## Lattice parameter a, static permittivity and band gap in a set of crystals of space group Imm2

In the following table I have gathered the lattice parameter a, static permittivity and band gap of 8 crystals of space group Imm2, which were obtained from PBEsol calculations carried out in Quantum ESPRESSO.

```
crystal   a (Å)  static relative permittivity  band gap (eV)
P3N5     2.6209                         10.34            2.5
GaB2N3   2.7235                          9.29            2.8
Ge2N2O   3.0727                          7.84            2.7
AlGa2N3  3.1536                          9.71            2.4
LiNO2    3.1962                         11.60            2.0
YScInN3  3.3089                         54.23            1.1
NaNO2    3.5469                          5.05            2.4
Al3AsP2  3.9158                         10.88            1.3
```

The two ends of the range of static permittivity are YScInN3, with the highest static permittivity of 54.23, and NaNO2, with the lowest static permittivity of 5.05. The band gap and the static permittivity appear to be inversely linked, since a larger band gap generally comes with a lower static permittivity in this set. When GaB2N3 and NaNO2 are compared, the tendency is reversed: GaB2N3 has the larger band gap, 2.8 eV against 2.4 eV, yet its static permittivity is higher, 9.29 against 5.05. Compared with measurements, band gaps obtained with PBEsol are generally too small.